Calculated volumes per atom of crystals of space group R3m that contain tin

The table below lists the volumes per atom of 18 crystals of space group R3m that contain tin, as they were calculated with GFN1-xTB in tblite. The column with the mean atomic mass did not come from the calculations but from the formulas.

\begin{tabular}{lrr}
\hline
crystal & volume per atom (Å³) & mean atomic mass (u) \\
\hline
GeSn3 & 31.18 & 107.19 \\
Si6Sn & 23.28 & 41.03 \\
Si3GeSn4 & 27.82 & 78.97 \\
Si5Ge2Sn & 23.60 & 50.55 \\
Ge7Sn3 & 26.72 & 86.45 \\
Si2Sn3 & 28.67 & 82.46 \\
Si5Sn2C & 21.07 & 48.73 \\
Si8SnC & 20.55 & 35.54 \\
Si7Sn3 & 24.97 & 55.27 \\
Si7Ge3Sn4 & 25.37 & 63.52 \\
Ge5Sn2C & 22.63 & 76.57 \\
Si3Sn2 & 26.11 & 64.33 \\
Si4Ge4SnC & 21.12 & 53.36 \\
Si3Ge3Sn4 & 26.88 & 77.70 \\
Si9Sn5 & 25.22 & 60.45 \\
Si4SnC5 & 11.66 & 29.11 \\
SiGe5Sn2 & 25.96 & 78.58 \\
SiGe2Sn & 25.52 & 73.01 \\
\hline
\end{tabular}

The values of the volume per atom spanned the range between Si4SnC5, with 11.66 Å³, and GeSn3, with 31.18 Å³. In most cases, a crystal with a higher mean atomic mass than another also had a larger volume per atom. One exception was Ge5Sn2C: its mean atomic mass was higher than that of Si9Sn5 (76.57 u against 60.45 u), yet its volume per atom, 22.63 Å³, was smaller than the 25.22 Å³ of Si9Sn5. The 5 crystals that contain carbon had a mean volume per atom of 19.41 Å³, the others one of 26.25 Å³.